### Comparison of distance to the site's neighbours, change in volume per atom and substitution energy across zirconium-doped crystals that contain carbon

Listed below are 11 zirconium-doped crystals that contain carbon with their distance to the site's neighbours, change in volume per atom and substitution energy. All values were computed with PET-OMat-S using UPET.

<table>
<tr><th>crystal</th><th>crystal structure</th><th>defect</th><th>mean distance to neighbours (Å)</th><th>change in volume (%)</th><th>substitution energy (eV)</th></tr>
<tr><td>HfNbW2C3</td><td>R3m</td><td>Zr-doped, cell of 28 atoms</td><td>2.275</td><td>1.0</td><td>-0.17</td></tr>
<tr><td>HfTaNbC3</td><td>P-3m1</td><td>Zr-doped, cell of 36 atoms</td><td>2.313</td><td>0.2</td><td>0.21</td></tr>
<tr><td>NbSiC2</td><td>P3m1</td><td>Zr-doped, cell of 32 atoms</td><td>2.170</td><td>0.9</td><td>-0.56</td></tr>
<tr><td>HfNbC2</td><td>Pmmm</td><td>Zr-doped, +0.8% biaxial strain in the (100) plane, cell of 32 atoms</td><td>2.305</td><td>0.1</td><td>0.18</td></tr>
<tr><td>Hf2NbCN2</td><td>P3m1</td><td>Zr-doped, cell of 24 atoms</td><td>2.282</td><td>0.3</td><td>0.06</td></tr>
<tr><td>Ti4C3N</td><td>Pm-3m</td><td>Zr-doped, cell of 32 atoms</td><td>2.225</td><td>1.9</td><td>0.40</td></tr>
<tr><td>Hf5VC2N4</td><td>Cm</td><td>Zr-doped, cell of 36 atoms</td><td>2.285</td><td>0.4</td><td>0.03</td></tr>
<tr><td>HfTi3CN</td><td>Amm2</td><td>Zr-doped, cell of 24 atoms</td><td>2.265</td><td>0.3</td><td>0.13</td></tr>
<tr><td>TaNbC2</td><td>P-6m2</td><td>Zr-doped, cell of 32 atoms</td><td>2.224</td><td>0.8</td><td>-0.54</td></tr>
<tr><td>HfMoCN</td><td>P3m1</td><td>Zr-doped, cell of 36 atoms</td><td>2.347</td><td>0.2</td><td>0.15</td></tr>
<tr><td>VC</td><td>rock salt</td><td>Zr-doped, cell of 32 atoms</td><td>2.179</td><td>2.8</td><td>0.27</td></tr>
</table>

Where the change in volume per atom is larger, the distance to the site's neighbours is mostly smaller. Compare Zr-doped HfNbW2C3 and Zr-doped TaNbC2. The change in volume per atom is larger for Zr-doped HfNbW2C3 (1.0 %) than for Zr-doped TaNbC2 (0.8 %), while the distance to the site's neighbours is larger for Zr-doped HfNbW2C3 (2.275 Å) than for Zr-doped TaNbC2 (2.224 Å). Likewise, the change in volume per atom of Zr-doped Ti4C3N is larger than that of Zr-doped NbSiC2 (1.9 % against 0.9 %), but its distance to the site's neighbours, at 2.225 Å, is larger than that of Zr-doped NbSiC2 (2.170 Å). Only neutral defects are considered. The pure elements serve as the reservoir for exchanged atoms.